The following data cover 8 point defects in crystals that contain cadmium. For each crystal they give the outward shift of the neighbours, defect formation energy and maximum shift of a host atom, calculated with MACE-MPA-0 in MACE.

| crystal | crystal structure | defect | mean outward shift of neighbours (Å) | defect formation energy (eV) | max. shift of a host atom (Å) |
|---|---|---|---|---|---|
| Lu2CdSe4 | spinel | Lu vacancy, cell of 27 atoms | 0.009 | 6.86 | 0.10 |
| CdCuSb | half-Heusler | Cu-on-Cd antisite, cell of 24 atoms | −0.103 | 0.51 | 0.10 |
| ZnCd3Se4 | P-43m | Zn-on-Cd antisite, cell of 32 atoms | −0.162 | −0.10 | 0.16 |
| Zn5Cd2O7 | R3m | O vacancy (site 6 of 7), cell of 41 atoms | −0.172 | 3.84 | 0.53 |
| CdAu3 | Cu3Au type | Au vacancy, cell of 31 atoms | −0.058 | 0.25 | 0.13 |
| CdTe | wurtzite | Cd-on-Te antisite, cell of 36 atoms | 0.010 | 1.37 | 0.11 |
| MgCdTe2 | P3m1 | Cd-on-Mg antisite, cell of 36 atoms | 0.047 | 0.84 | 0.07 |
| Be3CdSe3S | R3m | Se-on-S antisite, cell of 32 atoms | 0.096 | 0.37 | 0.10 |

The outward shift of the neighbours ranges from −0.172 Å for the O vacancy in Zn5Cd2O7 to 0.096 Å for the Se-on-S antisite in Be3CdSe3S. The data show a tendency for the maximum shift of a host atom and the outward shift of the neighbours to move in opposite directions. A crystal with a larger maximum shift of a host atom mostly has a smaller outward shift of the neighbours. The trend does not hold for the Cd-on-Te antisite in CdTe relative to the Cu-on-Cd antisite in CdCuSb. The maximum shift of a host atom is larger for the Cd-on-Te antisite in CdTe (0.11 Å) than for the Cu-on-Cd antisite in CdCuSb (0.10 Å). The outward shift of the neighbours of the Cd-on-Te antisite in CdTe (0.010 Å) is nonetheless larger than that of the Cu-on-Cd antisite in CdCuSb (−0.103 Å). The defect energies assume exchange of atoms with the pure elements. The defects themselves are neutral.